Band gap, mean nearest-neighbour distance and density across crystals of two elements

Here we have 13 crystals of two elements, and the table gives their band gap, mean nearest-neighbour distance and density as we calculate them with r2SCAN+D3(BJ)-ATM in the unnamed code. The formula alone fixes the mean atomic mass, so that column needs no calculation.

| crystal | band gap (eV) | mean atomic mass (u) | mean nearest-neighbour distance (Å) | density (g/cm³) |
|---|---|---|---|---|
| Pt2Si (I4/mmm) | 0.00 | 139.41 | 2.4657 | 15.09 |
| In2Sn (antifluorite) | 0.00 | 116.12 | 3.0898 | 6.37 |
| CuAg3 (Cu3Au type) | 0.00 | 96.79 | 2.8120 | 10.22 |
| PdGe (Pnma) | 0.00 | 89.53 | 2.4869 | 9.31 |
| Al2Cu (Cmcm) | 0.00 | 39.17 | 2.6584 | 4.63 |
| Li13Sn5 (P-3m1) | 0.00 | 37.99 | 2.7706 | 3.61 |
| InAg3 (Cu3Au type) | 0.00 | 109.61 | 2.9475 | 10.05 |
| Cu2O (Pn-3m) | 0.82 | 47.70 | 1.8324 | 6.27 |
| HfS2 (R-3m) | 1.32 | 80.87 | 2.5423 | 5.82 |
| LiH (rock salt) | 3.61 | 3.97 | 1.9816 | 0.85 |
| Si3N4 (P31c) | 5.35 | 20.04 | 1.7242 | 3.20 |
| BN (wurtzite) | 5.74 | 12.41 | 1.5584 | 3.51 |
| SrF2 (fluorite) | 7.64 | 41.87 | 2.5010 | 4.33 |

Mean nearest-neighbour distance and band gap tend to pull in opposite directions here: a larger mean nearest-neighbour distance usually comes with a smaller band gap. One exception shows up with SrF2 and Cu2O: SrF2 has the larger mean nearest-neighbour distance (2.5010 Å against 1.8324 Å), and still its band gap is larger, 7.64 eV against 0.82 eV.